**Effective hole mass and band gap for a set of crystals of space group Pmm2**

Calculations with r2SCAN, performed in the unnamed code, provide the effective hole mass and band gap of the 6 crystals of space group Pmm2 gathered in the following table. The structures used here had previously been relaxed with PBEsol. The mean atomic mass listed in the table follows from the formula alone and was not computed.

```
crystal     hole mass (mₑ)  band gap (eV)  mean atomic mass (u)
ZrSiGe2O6              0.6           2.05                    36
Zr4SO7                 1.2           2.08                    42
Ba2VAlO6               1.4           0.70                    45
NaLiAg2Cl4             1.2           2.64                    48
Al2Ga4AsP5             0.3           1.75                    47
Zr4SeO7                0.9           1.52                    46
```

Within this table, the band gap and the effective hole mass show no clear relation to each other.